For 16 point defects in crystals that contain ruthenium, this entry gives change in volume per atom, density of states near the Fermi level and distance to the site's neighbours as obtained from PBEsol calculations in the unnamed code.

| crystal | crystal structure | defect | change in volume (%) | DOS within 0.4 eV of the Fermi level (states/eV per atom) | mean distance to neighbours (Å) |
|---|---|---|---|---|---|
| MnRu2Sb | Heusler | Co-doped, cell of 32 atoms | −0.420 | 0.65 | 2.6508 |
| BaRu2As2 | I4/mmm | 6.25% Si | −0.372 | 0.40 | 2.3320 |
| Ga4Ru3 | C2/m | 6.67% Ag, −0.5% biaxial strain in the (100) plane | 1.356 | 0.69 | 2.6439 |
| Al4NiPtIrRu | Pmmm | Ag-doped, cell of 32 atoms | 0.695 | 0.35 | 2.8088 |
| Co3IrRu | Cm | 25% Cu | −0.377 | 1.44 | 2.5482 |
| ThRu2 | I4_1/amd | Fe-doped, +1% biaxial strain in the (001) plane, cell of 24 atoms | −0.569 | 1.12 | 2.5864 |
| CoNiRu2 | Pmmm | 25% Fe | −2.639 | 1.33 | 2.5316 |
| KLaRuO4 | I4mm | 25% N, +3% biaxial strain in the (001) plane | −0.403 | 0.81 | 1.8344 |
| ThRu2Ge2 | I4/mmm | Sn-doped, cell of 25 atoms | 1.807 | 0.50 | 2.5907 |
| NbRu3 | P4/mmm | 8.33% Cu, −1.6% biaxial strain in the (001) plane | −0.577 | 0.94 | 2.7061 |
| BaRuO3 | R-3m | Bi-doped, cell of 30 atoms | 7.260 | 0.56 | 2.3331 |
| Sr2RuO4 | I4/mmm | Sb-doped, cell of 35 atoms | 1.944 | 0.38 | 1.9628 |
| CoRu | P3m1 | 6.25% Ni | −0.794 | 1.18 | 2.5780 |
| Co3Ru2Si5 | P4/mmm | Ir-doped, cell of 40 atoms | 1.383 | 0.53 | 2.6385 |
| HfRu | Cmmm | Ag-doped, −2% biaxial strain in the (110) plane, cell of 32 atoms | 0.611 | 0.36 | 2.9687 |
| Al2NiRu | Heusler | Si-doped, cell of 32 atoms | −0.406 | 0.40 | 2.4765 |

Ag-doped HfRu shows the largest distance to the site's neighbours in the table (2.9687 Å), while KLaRuO4 with 25% N shows the smallest (1.8344 Å). The density of states near the Fermi level gives little guide to the distance to the site's neighbours here. Among the 3 crystals that contain oxygen, the distance to the site's neighbours averages 2.0434 Å. The remaining crystals average 2.6200 Å.